**Change in volume per atom, distance to the site's neighbours and density of states near the Fermi level of point defects in crystals that contain tantalum**

For 14 point defects in crystals that contain tantalum the change in volume per atom, distance to the site's neighbours and density of states near the Fermi level were computed with PBE, using VASP 6.6.1, and the results are listed below.

| crystal | crystal structure | defect | change in volume (%) | mean distance to neighbours (Å) | DOS within 0.4 eV of the Fermi level (states/eV per atom) |
|---|---|---|---|---|---|
| TaB2 | P6/mmm | 6.25% P, +0.75% biaxial strain in the (0001) plane | 2.649 | 1.913 | 0.365 |
| TaW2Mo2N5 | P-6m2 | 20% C | 0.231 | 2.194 | 0.438 |
| TaNb2N3 | Amm2 | 20% W | −0.478 | 2.208 | 0.090 |
| TaNbC2 | P-6m2 | 12.5% O | −0.131 | 2.219 | 0.471 |
| TiTaCN | P4/mmm | Hf-doped, cell of 32 atoms | 1.330 | 2.234 | 0.353 |
| Ta2NbC3 | I4/mmm | B-doped, cell of 30 atoms | 0.489 | 2.247 | 0.312 |
| HfTa2C3 | P-3m1 | Ti-doped, cell of 24 atoms | −1.390 | 2.252 | 0.300 |
| Ta3WN4 | P-6m2 | 6.25% O | 0.742 | 2.286 | 0.263 |
| HfTaNbC3 | P3m1 | Lu-doped, cell of 24 atoms | 0.960 | 2.350 | 0.277 |
| TaCuS2 | P6_3mc | Hf-doped, cell of 32 atoms | 1.083 | 2.540 | 0.096 |
| TaWMoP3 | P3m1 | Zr-doped, cell of 24 atoms | 1.176 | 2.588 | 0.403 |
| Ta2NbAl9 | Fmmm | V-doped, cell of 36 atoms | −0.751 | 2.800 | 0.195 |
| TaNbAl6 | P4/mmm | 16.7% Zn | 0.062 | 2.819 | 0.302 |
| Ta7Nb | Im-3m | Ti-doped, cell of 32 atoms | −0.242 | 2.872 | 1.353 |

Ti-doped Ta7Nb has the highest density of states near the Fermi level, at 1.353 states/eV per atom, while TaNb2N3 with 20% W has the lowest, at 0.090 states/eV per atom. I could not see any consistent connection between the changes in volume per atom and the densities of states near the Fermi level in this set.